Crystals that contain nickel and their calculated volume per atom, elastic constant C12 and elastic constant C11

Using PET-OMat-S in UPET, we obtain the volume per atom, elastic constant C12 and elastic constant C11 of 12 crystals that contain nickel. The table below lists the results. The formula fixes the mean atomic mass, so this column does not depend on the calculations.

```
crystal   structure  mean atomic mass (u)  volume per atom (Å³)  C12 (GPa)  C11 (GPa)
CoNi3          R-3m                  58.8                10.771      133.5      357.7
Ga2Ni6P       P-62m                  58.1                11.739      125.8      252.9
Mn4Co3Ni     P4/mmm                  56.9                11.821      123.6      236.1
ZnNi         P4/mmm                  62.0                12.014       89.6      223.1
NiCu2Ag       I-4m2                  73.4                12.956      128.5      169.4
TaCoNiRu      F-43m                  99.9                13.646      232.8      169.0
Zn2GaNi      P4/mmm                  64.8                14.488       41.8      133.3
NiMo3         Fm-3m                  86.6                14.675      226.1      185.6
Al10NiW        P312                  42.7                15.299       74.0      178.5
Al6NiPt       P-6m2                  52.0                15.592      164.9      128.9
FeNiAs4        R-3m                  69.0                16.165       98.9      168.6
BaNiS3     P6_3/mmc                  58.4                21.950       34.3       78.5
```

The elastic constant C11 ranges from 78.5 GPa for BaNiS3 to 357.7 GPa for CoNi3. The table shows a general tendency for the elastic constant C11 to decrease as the volume per atom increases, although not in every case. Compared with NiCu2Ag, NiMo3 has a larger volume per atom, 14.675 Å³ against 12.956 Å³, but an elastic constant C11 that is higher, 185.6 GPa against 169.4 GPa. Averaged over the 3 crystals that contain cobalt, the elastic constant C11 is 254.3 GPa, compared with 168.8 GPa for the rest.